### A table of maximum atomic spin moment and maximum gap near the Fermi level for point defects in crystals that contain oxygen

We look at 11 point defects in crystals that contain oxygen in this table. The columns hold the maximum atomic spin moment and maximum gap near the Fermi level. Every value was calculated with VASP using mBJ. A note on structures. These were relaxed with PBE before the calculations here.

| crystal | crystal structure | defect | max. spin moment of an atom (μB) | max. gap near the Fermi level (eV) |
|---|---|---|---|---|
| LiSn2BiO6 | R3 | Zn-doped, cell of 40 atoms | 0.07 | 3.3 |
| Si2SnO6 | C2 | Al-doped, cell of 36 atoms | 0.23 | 4.9 |
| SnO2 | P4_2/mnm | F interstitial, cell of 25 atoms | 0.43 | 1.7 |
| LiAlW2O8 | P2 | Al interstitial, cell of 25 atoms | 0.46 | 2.0 |
| MgZnO2 | P3m1 | Zn vacancy, cell of 35 atoms | 0.48 | 2.9 |
| MgGeO3 | C2/c | 25% Li | 0.48 | 2.6 |
| Al3GaO6 | R3 | 16.7% Si | 0.53 | 4.2 |
| ScAlO3 | Cm | 25% Ti | 0.83 | 3.0 |
| ZrO2 | P2_1/c | 12.5% Nb | 0.88 | 3.0 |
| Zr3HfO8 | Amm2 | Nb-doped, cell of 24 atoms | 0.90 | 3.1 |
| MgNi2O4 | I4_1/a | In-doped, cell of 28 atoms | 1.31 | 1.1 |

In this table, knowing the maximum gap near the Fermi level of a crystal tells you little about its maximum atomic spin moment. The two are not clearly linked. In this set, Al-doped Si2SnO6 has the largest maximum gap near the Fermi level: 4.9 eV. In-doped MgNi2O4 lies at the other end, with 1.1 eV.